Calculated minimum direct gap and energy above the bulk for sheets that contain gold

Calculated with PBE+D3(BJ) in Quantum ESPRESSO 7.5: minimum direct gap and energy above the bulk for 6 sheets that contain gold.

```
crystal            form  minimum direct gap (eV)  energy above the bulk (J/m²)
Li3AuH4O4      2 layers                    1.360                         1.249
AlAuSe2        3 layers                    0.465                         0.439
AuI        single layer                    1.956                         0.327
LiAuI4         2 layers                    0.748                         0.319
AuBr           2 layers                    1.657                         0.312
CuAuO4F2       2 layers                    1.057                         0.277
```

The highest energy above the bulk belongs to Li3AuH4O4 (1.249 J/m²), the lowest energy above the bulk to CuAuO4F2 (0.277 J/m²). Minimum direct gap and energy above the bulk are not clearly related here.